The table below lists work function and density of states near the Fermi level for 6 films that contain ruthenium. All values were calculated with PBE in PySCF 2.15.1. The structures were not relaxed with the method used here. That step was done with PBEsol.

```
crystal         crystal structure                     film  work function (eV)  DOS within 0.2 eV of the Fermi level (states/eV per atom)
LaRu2Si2(100)              I4/mmm                    6.3 Å                 4.1                                                       0.66
RuMo(11-20)               WC type                    5.5 Å                 4.4                                                       1.14
RuSi(110)               CsCl type                   12.4 Å                 5.1                                                       0.28
Pt3Ru2Sn4(111)                  –  11 Å, Ru at the surface                 5.2                                                       0.93
PtRu3(111)             Cu3Au type                    4.4 Å                 5.3                                                       1.51
IrRu(110)                  P4/mmm                    9.5 Å                 5.3                                                       1.19
```

Crystals with a higher density of states near the Fermi level mostly have a larger work function as well. It is a tendency, not a strict rule. LaRu2Si2(100) is one case that doesn't fit. Its density of states near the Fermi level of 0.66 states/eV per atom is higher than the 0.28 states/eV per atom of RuSi(110). Its work function of 4.1 eV is smaller than the 5.1 eV of RuSi(110). The highest density of states near the Fermi level belongs to PtRu3(111), with 1.51 states/eV per atom. The lowest belongs to RuSi(110), with 0.28 states/eV per atom.